Computed formation energy, maximum zone-centre phonon frequency without LO shift and lattice parameter a for crystals of space group P3m1 that contain carbon

We calculate the formation energy, maximum zone-centre phonon frequency without LO shift and lattice parameter a of 14 crystals of space group P3m1 that contain carbon with PBEsol, using the unnamed code, and collect the values in the table below.

```
crystal,formation energy (eV/atom),"max. phonon at Γ, no LO shift (cm⁻¹)",a (Å)
Si2Ge3C,0.39,639,3.705
SiGe2C3,0.17,833,3.179
Si4SnC5,0.05,920,3.173
MoSi3C4,0.01,831,3.086
NbSi3C4,-0.05,835,3.126
TaSi3C4,-0.07,836,3.131
TaSi4C5,-0.10,854,3.124
ZrSi4C5,-0.11,882,3.152
Si4GeC5,-0.13,913,3.108
TaMo3CN3,-0.25,762,3.065
TaNb3CN3,-0.64,690,3.177
NbMo3CN3,-0.68,688,2.872
ZrMo3CN3,-0.70,675,2.902
TiMo3CN3,-0.78,697,2.847
```

Ranking the crystals by lattice parameter a and by formation energy gives broadly similar orders, with a larger lattice parameter a usually meaning a higher formation energy. The tendency does not hold between TaNb3CN3 and MoSi3C4: the lattice parameter a is 3.177 Å for TaNb3CN3 and 3.086 Å for MoSi3C4, but the formation energy is -0.64 eV/atom for TaNb3CN3 and 0.01 eV/atom for MoSi3C4, so TaNb3CN3 has the lower formation energy. The lattice parameter a hardly separates ZrSi4C5 (3.152 Å) from TaNb3CN3 (3.177 Å), while the formation energy does: -0.11 eV/atom against -0.64 eV/atom.